## Crystals that contain silicon: estimated Vickers hardness, maximum zone-centre phonon frequency without LO shift and mean nearest-neighbour distance

The following table contains calculated values: the estimated Vickers hardness, maximum zone-centre phonon frequency without LO shift and mean nearest-neighbour distance of 13 crystals that contain silicon, obtained with PET-MAD-S 1.6 in UPET.

```
crystal      structure  estimated Vickers hardness (GPa)  max. phonon at Γ, no LO shift (cm⁻¹)  mean nearest-neighbour distance (Å)
Si4GeC5           P3m1                              25.8                                 905.2                                 1.89
Si6Ge3Sn7           Pm                               4.5                                 442.6                                 2.53
SiGe             P-6m2                               7.4                                 466.5                                 2.38
SiGe5N8           R-3m                              27.4                                 871.2                                 1.90
Si3Ge3Sn2C2        R3m                               6.7                                 735.0                                 2.20
Si3Ge3N8            C2                              20.1                                 928.9                                 1.76
Si3Ge4Sn3          R3m                               4.9                                 418.6                                 2.50
Si9C               R3m                               9.1                                 755.1                                 2.21
Si4GeSn3            P2                               5.2                                 421.4                                 2.49
Si4GeC3          P-43m                              19.7                                 703.9                                 1.99
Si4SnC5          I-4m2                              22.9                                 874.1                                 1.93
Si3Ge3Sn2           Cm                               5.5                                 454.0                                 2.45
Si11Ge            P3m1                               8.3                                 502.9                                 2.36
```

The estimated Vickers hardness ranges from 4.5 GPa for Si6Ge3Sn7 to 27.4 GPa for SiGe5N8. A tendency can be seen in the table: a larger mean nearest-neighbour distance mostly comes with a lower estimated Vickers hardness. Compare SiGe5N8 with Si3Ge3N8. The mean nearest-neighbour distance is larger for SiGe5N8 (1.90 Å, against 1.76 Å), while the estimated Vickers hardness of SiGe5N8 is higher (27.4 GPa, against 20.1 GPa). The 6 crystals that contain tin have a mean estimated Vickers hardness of 8.3 GPa, while the others have one of 16.8 GPa.